# Computed bulk modulus and volume per atom across crystals that contain lithium

This table collects 14 crystals that contain lithium. Their bulk modulus and volume per atom were calculated with SIESTA 5.4.2 at the PBE level.

```
crystal,structure,bulk modulus (GPa),volume per atom (Å³)
Li2CuS2,P-4m2,38,17.371
Li2LaSn,Heusler,44,22.012
CsLiS,P6_3/mmc,24,28.453
Li3InB,Pm-3m,30,16.646
LiBiO3,R-3,57,13.316
Li2AsPSe4,P1,19,22.574
Li2TaAsO6,R-3,159,9.984
Li6SeC,P-6m2,35,13.783
LiAg3Cl4,C2/m,39,21.105
LiMgPdSn,F-43m,75,17.520
Li3Mg5,Im-3m,27,20.874
LiWO3,R-3c,142,10.758
Li2Ag,R3m,33,17.525
LiMg7,Im-3m,32,22.156
```

Of all entries, Li2TaAsO6 has the smallest volume per atom and CsLiS the largest, at 9.984 Å³ and 28.453 Å³ respectively. Looking at volume per atom and bulk modulus side by side, most crystals with a larger volume per atom show a lower bulk modulus. One exception is Li2LaSn. Its volume per atom is larger than that of Li3InB (22.012 Å³ against 16.646 Å³), yet its bulk modulus is higher (44 GPa against 30 GPa). Grouping the rows helps here: the crystals that contain oxygen, 3 in all, have a mean volume per atom of 11.353 Å³, and the others have a mean of 20.002 Å³.